## Computed effective hole mass and formation energy for crystals that contain lutetium

The table below lists the effective hole mass and formation energy of 11 crystals that contain lutetium, as calculated with r2SCAN in VASP 6.6.1.

| crystal | structure | hole mass (mₑ) | formation energy (eV/atom) |
|---|---|---|---|
| Lu2H2C | I-4m2 | 0.52 | -0.312 |
| LuAgSeS | I4_1md | 0.52 | -1.406 |
| LuAgSe2 | P2_12_12_1 | 0.58 | -1.358 |
| LuScB2S6 | R-3 | 0.62 | -1.313 |
| LuYSc2O6 | R32 | 0.79 | -3.764 |
| LaLuIn2O6 | I-42m | 0.80 | -2.623 |
| LuInO3 | R-3c | 0.83 | -2.692 |
| LuAlO3 | R-3c | 1.07 | -3.388 |
| LuSc3N4 | P-43m | 1.66 | -1.842 |
| LuYSi2O7 | C2/m | 2.63 | -3.538 |
| LuAl2GaO6 | R3 | 3.18 | -3.111 |

Where the effective hole mass is larger, the formation energy is usually lower. One departure from the trend concerns LuSc3N4 and LuYSc2O6. With an effective hole mass of 1.66 mₑ, LuSc3N4 lies above LuYSc2O6 at 0.79 mₑ, but its formation energy, -1.842 eV/atom, is higher than that of LuYSc2O6, -3.764 eV/atom. Of the crystals in the table, Lu2H2C has the highest formation energy, at -0.312 eV/atom, and LuYSc2O6 the lowest, at -3.764 eV/atom.